## Density of states near the Fermi level, distance to the site's neighbours and change in volume per atom computed for chlorine-doped crystals that contain oxygen

For 8 chlorine-doped crystals that contain oxygen we compute the density of states near the Fermi level, distance to the site's neighbours and change in volume per atom with PBEsol, using the unnamed code, and collect the results in the table below.

```
crystal,crystal structure,defect,DOS within 0.4 eV of the Fermi level (states/eV per atom),mean distance to neighbours (Å),change in volume (%)
TiV3O8,Cmmm,"Cl-doped, cell of 24 atoms",0.4,2.3363,4.6
BaRuO3,P6_3/mmc,"Cl-doped, cell of 30 atoms",0.7,2.3651,3.1
ZnCuO2,P3m1,"Cl-doped, cell of 36 atoms",0.6,2.3765,3.4
Ba3TiTa2O9,P-3m1,"Cl-doped, cell of 45 atoms",0.3,2.3853,2.6
Zr4O,R-3,"Cl-doped, cell of 30 atoms",0.7,2.4385,2.4
HfWO5,Pm,"Cl-doped, cell of 28 atoms",0.1,2.5472,3.4
La2CuO4,I4/mmm,"Cl-doped, cell of 35 atoms",0.1,2.6606,2.6
La5Sn3O,I4/mcm,"Cl-doped, cell of 36 atoms",0.9,2.7088,1.0
```

- For the change in volume per atom, Cl-doped TiV3O8 marks the upper end of the table at 4.6 %, and Cl-doped La5Sn3O marks the lower end at 1.0 %.
- As a rule, though not without exception, the crystals with the larger distance to the site's neighbours show the smaller change in volume per atom.
- Cl-doped HfWO5 and Cl-doped Ba3TiTa2O9 depart from the trend. With a distance to the site's neighbours of 2.5472 Å, Cl-doped HfWO5 exceeds Cl-doped Ba3TiTa2O9 (2.3853 Å), yet the change in volume per atom of Cl-doped HfWO5, 3.4 %, is larger than that of Cl-doped Ba3TiTa2O9, 2.6 %.